Calculated net spin moments per atom of crystals that contain selenium

The following table contains calculated net spin moments per atom for 7 crystals that contain selenium. The calculations were done with PW91 in VASP 6.6.1. All calculations used structures that had previously been relaxed with PBEsol. I derived the mean atomic mass from the chemical formula, not from the calculations.

| crystal | structure | net moment per atom (μB) | mean atomic mass (u) |
|---|---|---|---|
| VBiSe4 | Cmmm | 0.111 | 96.0 |
| GaMo4Se8 | F-43m | 0.056 | 83.5 |
| V2SeO2 | I4/mmm | 0.721 | 42.6 |
| AlMo4Se8 | F-43m | 0.056 | 80.2 |
| CrCdSeS | R3m | 0.000 | 68.9 |
| ZrVSe4 | P4/mmm | 0.321 | 76.3 |
| InMo4Se8 | F-43m | 0.059 | 87.0 |

- Of the crystals in the table, V2SeO2 has the largest net spin moment per atom (0.721 μB) and CrCdSeS the smallest (0.000 μB).
- I could not identify a clear trend linking the mean atomic masses to the net spin moments per atom in this set.
- The mean net spin moment per atom is 0.384 μB among the 3 crystals that contain vanadium and 0.043 μB among the others.